This entry collects the ionisation energy and band gap of 6 films with (110) faces. All values come from vdW-DF-C09 calculations run in SIESTA.

| crystal | crystal structure | film | ionisation energy (eV) | band gap (eV) |
|---|---|---|---|---|
| KH(110) | rock salt | 15.9 Å | 3.10 | 2.7 |
| InSb(110) | zinc blende | 9.2 Å | 4.50 | 0.7 |
| MgZnO2(110) | P4/mmm | 10.7 Å | 4.58 | 1.5 |
| GaAs(110) | zinc blende | 4.0 Å | 5.15 | 1.6 |
| CdTe(110) | zinc blende | 4.7 Å | 5.30 | 2.1 |
| GaAgSe2(110) | I-42d | 6.3 Å | 5.79 | 1.5 |

The ionisation energy ranges from 3.10 eV for KH(110) to 5.79 eV for GaAgSe2(110). No consistent pattern links the ionisation energy to the band gap among these crystals.